## Results for crystals that contain copper: Drude plasma energy, Fermi velocity and mean nearest-neighbour distance

This table gives the Drude plasma energy, Fermi velocity and mean nearest-neighbour distance of 13 crystals that contain copper. The values are results of calculations with PBEsol in Quantum ESPRESSO 7.5.

| crystal | structure | Drude plasma energy (eV) | mean Fermi velocity (×10⁵ m/s) | mean nearest-neighbour distance (Å) |
|---|---|---|---|---|
| CuAg2 | I4/mmm | 8.651 | 10.6 | 2.6814 |
| AlCu3 | Pmmm | 8.516 | 10.1 | 2.5309 |
| Cu2Pt | I4/mmm | 7.090 | 7.8 | 2.5062 |
| AlCuPt | P3m1 | 6.997 | 6.8 | 2.5410 |
| Al2CuRu | P4/mmm | 5.594 | 6.6 | 2.5601 |
| Cu2Pt | Immm | 6.279 | 6.4 | 2.5836 |
| LaCu2 | P6/mmm | 5.266 | 5.5 | 2.6770 |
| GaNiCu | P3m1 | 5.879 | 4.8 | 2.4605 |
| AlCuIrRu | P3m1 | 4.828 | 3.8 | 2.5725 |
| CuRu | WC type | 7.311 | 3.7 | 2.6048 |
| NiCuRu | P3m1 | 6.081 | 3.1 | 2.5000 |
| Ti2AlCu | P4/mmm | 3.794 | 3.0 | 2.6939 |
| CuPt | I4_1/amd | 4.440 | 2.9 | 2.6534 |

At the top of the range lies CuAg2, with a Drude plasma energy of 8.651 eV. At the bottom lies Ti2AlCu, with 3.794 eV. A trend is visible. Crystals with a higher Fermi velocity mostly show a higher Drude plasma energy. Not every pair follows this. Al2CuRu has a Fermi velocity of 6.6 ×10⁵ m/s, and CuRu one of 3.7 ×10⁵ m/s. The Drude plasma energy of Al2CuRu is lower, however, at 5.594 eV compared with 7.311 eV.